Results for crystals that contain vanadium: Poisson's ratio and Debye temperature

We calculated the Poisson's ratio and Debye temperature of 8 crystals that contain vanadium with SevenNet-0. The runs were done in SevenNet 0.13.0. The table below collects the results. We list the mean atomic mass for reference. It derives from the formula, not from the calculations.

```
crystal      structure  Poisson's ratio  mean atomic mass (u)  elastic Debye temperature (K)
Ti2Ta2NbVC6       Amm2           0.3130                 56.13                            580
VMo2N3           P-6m2           0.3549                 47.48                            545
Hf2TiVO8          P2/m           0.3262                 48.65                            517
ZrVN2             Pmmm           0.3922                 42.55                            503
VW7N8             P3m1           0.3587                 90.62                            445
V3MoO8              Cm           0.3772                 31.40                            397
NbV5Ni2          P-4m2           0.3713                 58.13                            372
Hf2TaVO8          Cmm2           0.3841                 59.74                            354
```

Among these crystals, the Poisson's ratio is highest for ZrVN2 (0.3922). It is lowest for Ti2Ta2NbVC6 (0.3130). A higher Debye temperature usually goes with a lower Poisson's ratio in this set. Compare ZrVN2 with NbV5Ni2. The Debye temperature is higher for ZrVN2 (503 K against 372 K). The Poisson's ratio is higher for ZrVN2 (0.3922 against 0.3713).

Some of these crystals exist only on paper. The calculations do not show which of them can be made.